Below are 11 crystals that contain tin. Their densities come from calculations with WC in SIESTA. The column with the mean atomic mass needs no calculation. The formula is enough to find it.

| crystal | mean atomic mass (u) | density (g/cm³) |
|---|---|---|
| Al3Sn (C2/m) | 50 | 4.229 |
| HfSi2SnO8 (I-4m2) | 40 | 6.144 |
| LuAuSn (half-Heusler) | 164 | 11.495 |
| Cu2AgPd3Sn2 (Pm) | 99 | 10.498 |
| Hf2TiSnO8 (I-42m) | 54 | 8.253 |
| HfSn (P2_13) | 149 | 11.125 |
| Ca3SnO (Pm-3m) | 51 | 3.872 |
| WSnO5 (Pmn2_1) | 55 | 6.321 |
| Hf2GeSnO8 (Cmm2) | 56 | 7.935 |
| Zr3Sn3N8 (R-3m) | 53 | 6.444 |
| GeSn2Pb (Pm) | 129 | 6.346 |

Crystals with a higher mean atomic mass mostly have a higher density as well. This is a trend, not a strict rule. GeSn2Pb and Hf2TiSnO8 go against this trend. The mean atomic mass of GeSn2Pb is higher (129 u against 54 u). But its density is lower (6.346 g/cm³ against 8.253 g/cm³). GeSn2Pb has heavier atoms than Hf2TiSnO8, but it is less dense. The reason is that its atoms take up more room. The volume per atom is 33.837 Å³ for GeSn2Pb and 10.925 Å³ for Hf2TiSnO8. One more exception is Ca3SnO compared with HfSi2SnO8. Its mean atomic mass is higher, 51 u against 40 u. Its density is lower, 3.872 g/cm³ against 6.144 g/cm³. Density is mass per volume. Ca3SnO has heavier atoms, but its volume per atom is 21.866 Å³, while that of HfSi2SnO8 is 10.841 Å³. This is why Ca3SnO is less dense. The highest density belongs to LuAuSn, with 11.495 g/cm³. The lowest density belongs to Ca3SnO, with 3.872 g/cm³.